Crystals of space group P4/mmm and their mean nearest-neighbour distance, density of states near the Fermi level and density

Listed here are 13 crystals of space group P4/mmm with their mean nearest-neighbour distance, density of states near the Fermi level and density. All values were calculated with PBE in CP2K.

```
crystal    mean nearest-neighbour distance (Å)  DOS within 0.2 eV of the Fermi level (states/eV per atom)  density (g/cm³)
NbWCN                                     2.19                                                      0.559            11.83
BaCaNb2O6                                 2.20                                                      0.261             5.57
Ba2TaSnO6                                 2.23                                                      0.087             7.29
HfNbC2                                    2.28                                                      0.300            10.33
NaCaO2                                    2.40                                                      1.619             2.80
NiSi                                      2.48                                                      0.439             6.32
Hf2SiC                                    2.51                                                      0.155            10.40
WMoSi4                                    2.61                                                      0.090             7.98
GaCu                                      2.70                                                      0.334             7.79
NbAl6W                                    2.72                                                      0.404             5.83
TiNbAl6                                   2.72                                                      0.299             3.93
TaRu                                      2.75                                                      0.974            14.73
Na3SeS2                                   2.95                                                      0.328             2.87
```

Between density and mean nearest-neighbour distance, the table shows no evident trend. Of all entries, TaRu has the highest density (14.73 g/cm³) and NaCaO2 the lowest (2.80 g/cm³). A mean density of 10.85 g/cm³ holds for the 3 crystals that contain carbon, against 6.51 g/cm³ for all others. As calculated with PBE, volumes are usually slightly above measured values, so the densities are slightly low.